Computed band gap and electron affinity for films with (100) faces that contain oxygen

What we had here were 9 films with (100) faces that contain oxygen, and for each of them we calculated the band gap and electron affinity with LAK, using VASP 6.6.1. The geometries came from an earlier relaxation with PBE.

| crystal | crystal structure | film | band gap (eV) | electron affinity (eV) |
|---|---|---|---|---|
| CaPbO2(100) | Pmma | 7.4 Å | 1.9 | 1.536 |
| ZrO2(100) | P4_2/nmc | 9.1 Å | 3.4 | 2.010 |
| Y2Si3N4O3(100) | P-42_1m | 11.5 Å | 2.1 | 2.665 |
| CO2(100) | P4_12_12 | 8.2 Å | 5.8 | 4.138 |
| TiO2(100) | C2/m | 5.9 Å | 3.8 | 4.534 |
| HfTiO4(100) | P-42_1m | 9.5 Å | 3.5 | 4.591 |
| SiO2(100) | P4_32_12 | 10.2 Å | 2.6 | 4.809 |
| NbVO5(100) | Pmn2_1 | 7.4 Å | 2.5 | 4.874 |
| ZnSnO3(100) | C2/m | 18.9 Å | 1.2 | 5.196 |

Knowing the band gap of a crystal in this set told us little about its electron affinity. ZnSnO3(100) stood out with the largest electron affinity of the set, 5.196 eV, and CaPbO2(100) with the smallest electron affinity, 1.536 eV.